The table below lists the formation energy, density of states near the Fermi level and lattice parameter a of 7 crystals of space group P4/mmm that contain carbon, calculated with vdW-DF-C09 in SIESTA. No calculation is needed for the mean atomic mass, which is determined by the formula.

| crystal | mean atomic mass (u) | formation energy (eV/atom) | DOS within 0.2 eV of the Fermi level (states/eV per atom) | a (Å) |
|---|---|---|---|---|
| ZrHfC2 | 73 | -1.064 | 0.14 | 3.2881 |
| BaFeCO2 | 47 | -1.066 | 0.35 | 4.0993 |
| SrFeCO2 | 37 | -1.115 | 0.37 | 3.9944 |
| CaFeCO2 | 28 | -1.060 | 0.38 | 3.9044 |
| FePbCO2 | 61 | -0.246 | 0.41 | 3.9629 |
| V2CN | 32 | -1.049 | 0.64 | 2.9077 |
| Ni2CN | 36 | 0.599 | 0.78 | 2.8467 |

The lattice parameter a ranges from 2.8467 Å for Ni2CN to 4.0993 Å for BaFeCO2. Crystals with a larger lattice parameter a mostly have a lower formation energy. This does not hold for FePbCO2 and ZrHfC2. The lattice parameter a of FePbCO2 is larger (3.9629 Å against 3.2881 Å), while its formation energy is higher (-0.246 eV/atom against -1.064 eV/atom). The 4 crystals that contain oxygen have a mean lattice parameter a of 3.9903 Å, while the others average 3.0142 Å. Replacing one element by the next heavier member of its group raises the lattice parameter a each time: CaFeCO2 3.9044 Å, SrFeCO2 3.9944 Å, BaFeCO2 4.0993 Å.